The table holds calculated volume per atom and formation energy for 21 crystals that contain oxygen. The method was r2SCAN, and the program was the unnamed code.

| crystal | volume per atom (Å³) | formation energy (eV/atom) |
|---|---|---|
| Si3SnO8 (P1) | 18.855 | -2.56 |
| CdCu2SiO4 (Ama2) | 12.015 | -1.35 |
| Zr2HfO6 (Immm) | 10.918 | -3.70 |
| TaNb3O10 (Cm) | 13.806 | -2.91 |
| Ba2AlGa3O8 (P3) | 15.662 | -2.65 |
| TaFePb2O6 (I4/m) | 12.766 | -2.02 |
| Sr2CoCu2S2O2 (I4/mmm) | 15.597 | -1.55 |
| MgSi2SnO7 (C2) | 11.252 | -2.71 |
| Gd2O3 (Ia-3) | 15.752 | -3.72 |
| Ca2MgO3 (P-3m1) | 12.249 | -3.06 |
| Mg2SiO4 (P-3m1) | 10.424 | -3.01 |
| KNb2BiO6 (Fm-3m) | 13.073 | -2.28 |
| Ba2TiSnO6 (P4/mmm) | 13.429 | -2.94 |
| SnO2 (C222_1) | 22.770 | -1.39 |
| AlGaO3 (Cc) | 13.757 | -2.60 |
| Ti3GeO8 (P4/mmm) | 9.129 | -2.54 |
| CaCrO4 (I4_1/amd) | 13.624 | -2.53 |
| MgBi2O6 (C2/m) | 13.659 | -1.20 |
| SrTaZnO4 (I4mm) | 14.012 | -2.49 |
| YAlO3 (R-3c) | 10.094 | -3.62 |
| MgZn2O3 (Pmm2) | 11.800 | -2.03 |

Is the formation energy related to the volume per atom here? The table shows no clear link. A similar volume per atom does not mean a similar formation energy. Ba2AlGa3O8 and Sr2CoCu2S2O2 show this. Their volume per atom values are 15.662 Å³ and 15.597 Å³. Their formation energy values are -2.65 eV/atom and -1.55 eV/atom.